Runs with TPSS in VASP give the minimum direct gaps of 11 crystals that contain vanadium shown below. A prior relaxation with PBEsol supplies the structures used here. The mean atomic mass is not a calculated result. It follows from the formula.

```
crystal      structure  mean atomic mass (u)  minimum direct gap (eV)
Sr2YVO6          Fm-3m                    41                    1.594
Sr2VGaO6         Fm-3m                    39                    1.623
Ba3V4Pb3S16       C2/m                    67                    1.133
Li2TaVO6            R3                    34                    2.591
Ta3VO10           P4mm                    54                    0.285
K2VAgSe4          Fddd                    69                    1.173
K2VAgTe4          Fddd                    93                    0.757
Li2NbVO6           R-3                    25                    1.480
Sr2VInO6         Fm-3m                    44                    1.849
Li3VO4          Pmn2_1                    17                    4.233
VInO4             Cmcm                    38                    3.248
```

The minimum direct gap is largest for Li3VO4, at 4.233 eV, and smallest for Ta3VO10, at 0.285 eV. Crystals with a larger minimum direct gap tend to have a lower mean atomic mass. Compare Sr2VInO6 with Li2NbVO6: the minimum direct gap of Sr2VInO6 is larger at 1.849 eV (against 1.480 eV), but its mean atomic mass of 44 u is higher than the 25 u of Li2NbVO6. A further exception involves K2VAgSe4 and Ta3VO10. Of the two, K2VAgSe4 has the larger minimum direct gap (1.173 eV versus 0.285 eV) and yet the higher mean atomic mass (69 u versus 54 u).